### Calculated values for copper vacancies in crystals that contain sulfur: maximum shift of a host atom, defect formation energy and outward shift of the neighbours

Here we turn to 7 copper vacancies in crystals that contain sulfur. Their maximum shift of a host atom, defect formation energy and outward shift of the neighbours, as listed in the table, come from calculations with MACE-MPA-0 performed in MACE.

```
crystal    crystal structure                                      defect  max. shift of a host atom (Å)  defect formation energy (eV)  mean outward shift of neighbours (Å)
Al2CuS4                    –         Cu vacancy, sheet, cell of 27 atoms                           2.61                          0.19                                   0.8
Na2TiCuS4              P-6m2                Cu vacancy, cell of 31 atoms                           0.16                          0.83                                   0.2
GaCuS2                  R-3m                Cu vacancy, cell of 27 atoms                           0.10                         -0.54                                   0.1
CuS2                    Pa-3                Cu vacancy, cell of 23 atoms                           0.05                          0.56                                   0.0
CrCuS2                   R3m                Cu vacancy, cell of 27 atoms                           0.10                          0.05                                   0.0
Cu3SbS4                I-42m  Cu vacancy (site 1 of 2), cell of 31 atoms                           0.06                          0.68                                   0.0
ZnCu2GeS4              I-42m                Cu vacancy, cell of 31 atoms                           0.09                          0.56                                  -0.1
```

The highest defect formation energy in the table, 0.83 eV, belongs to the Cu vacancy in Na2TiCuS4, whereas the Cu vacancy in GaCuS2 has the lowest, -0.54 eV. The defect formation energy gives little indication of the maximum shift of a host atom here. Defect energies in this section are for neutral defects, with atoms exchanged with the pure elements.